The table lists the calculated electron affinity and minimum direct gap of 12 films with (11-20) faces. All values were obtained with rSCAN in VASP 6.6.1. Before these calculations, all structures had been relaxed with PBE.

```
crystal            crystal structure    film  electron affinity (eV)  minimum direct gap (eV)
AlGa2SbAs2(11-20)               P3m1  10.4 Å                    4.18                     1.15
BeSe(11-20)                 wurtzite  11.0 Å                    2.81                     3.58
Ge2SnTe2Se(11-20)               P3m1   4.2 Å                    4.02                     1.12
Al5As3P2(11-20)                  R3m   8.0 Å                    4.30                     1.76
GaAl3N4(11-20)                  P3m1   7.9 Å                    3.21                     2.74
SiPbC2(11-20)                   P3m1   6.8 Å                    4.75                     0.41
BiSb(11-20)                      R3m  11.2 Å                    4.39                     0.38
Mg5Se2S3(11-20)                  R3m   8.2 Å                    3.12                     3.53
GaInBiAs(11-20)                  R3m   8.9 Å                    4.00                     0.69
BaPbSeS(11-20)                   R3m   9.0 Å                    2.12                     2.43
HgCdTe2(11-20)                   R3m   7.1 Å                    4.14                     1.25
LiO(11-20)                  P6_3/mmc   7.9 Å                    2.54                     2.36
```

As a tendency, the crystals with the larger minimum direct gaps have the smaller electron affinities. Compared with GaInBiAs(11-20), Al5As3P2(11-20) has a larger minimum direct gap (1.76 eV against 0.69 eV) but an electron affinity that is larger (4.30 eV against 4.00 eV). This pair runs against the tendency. SiPbC2(11-20) shows the largest electron affinity in the table, 4.75 eV. The smallest electron affinity, 2.12 eV, belongs to BaPbSeS(11-20). The 4 crystals that contain selenium have a mean electron affinity of 3.02 eV, the others a mean of 3.94 eV.